The table below lists the band gap and mean nearest-neighbour distance of 15 crystals that contain rubidium, as calculated with rev-vdW-DF2 in CP2K 2026.2.

```
crystal        structure  band gap (eV)  mean nearest-neighbour distance (Å)
Cs3RbI4            Im-3m          3.454                                 3.93
RbI            rock salt          3.592                                 3.67
Rb3LiI4            Pm-3m          3.005                                 3.57
RbLiI2            P4/mmm          2.975                                 3.44
RbLiSe            P4/nmm          2.186                                 2.94
Rb2O        antifluorite          1.375                                 2.94
CsRbYTlCl6         F-43m          3.955                                 2.93
Rb2GaTlCl6        P4/mmm          0.000                                 2.80
Rb2ScTlCl6        P4/mmm          0.000                                 2.80
Rb2HfCdSe4         P-6m2          0.000                                 2.78
Rb2AlTlCl6        P4/mmm          0.000                                 2.76
CsRbPdBr5F          Imm2          0.409                                 2.65
Rb2Pd3S4            Fddd          1.092                                 2.62
Rb2TlWF6           Fm-3m          0.000                                 2.35
RbLuO2              R-3m          0.261                                 2.34
```

A larger band gap is usually accompanied by a larger mean nearest-neighbour distance in this table. An exception is Rb2Pd3S4 compared with Rb2GaTlCl6. Its band gap is larger: 1.092 eV versus 0.000 eV. Its mean nearest-neighbour distance is smaller: 2.62 Å versus 2.80 Å. At the upper end of the range of mean nearest-neighbour distances stands Cs3RbI4 with 3.93 Å, and at the lower end RbLuO2 with 2.34 Å.